Each of the 13 crystals of space group P3m1 in this table has its Debye temperature and elastic constant C13 given, calculated with PET-OMat-S in UPET.

| crystal | elastic Debye temperature (K) | C13 (GPa) |
|---|---|---|
| ZnCd3Te4 | 166 | 22 |
| Zn2HgTe3 | 178 | 23 |
| ZnHgTeSe | 166 | 27 |
| Hg6Se5S | 151 | 28 |
| B6Sb5As | 477 | 35 |
| Al4In2AsP5 | 394 | 36 |
| AlSbAsN | 214 | 39 |
| AlBPN | 858 | 50 |
| Zn3Cd2CuO6 | 306 | 90 |
| Y4AlGa3N8 | 406 | 91 |
| NiPtRh2 | 341 | 154 |
| Ti2Mo2CN3 | 753 | 177 |
| TaNbVC3 | 663 | 182 |

The Debye temperature ranges from 151 K for Hg6Se5S up to 858 K for AlBPN. Crystals with a higher elastic constant C13 mostly have a higher Debye temperature too.

B6Sb5As and Zn3Cd2CuO6 are one counterexample. The elastic constant C13 of Zn3Cd2CuO6 (90 GPa) is higher than that of B6Sb5As (35 GPa), but the Debye temperature of Zn3Cd2CuO6 (306 K) is lower than that of B6Sb5As (477 K). NiPtRh2 against AlBPN is another exception. NiPtRh2 has the higher elastic constant C13, 154 GPa against 50 GPa, yet its Debye temperature is lower: 341 K against 858 K. The 3 crystals that contain mercury have a mean Debye temperature of 165 K. The others average 458 K.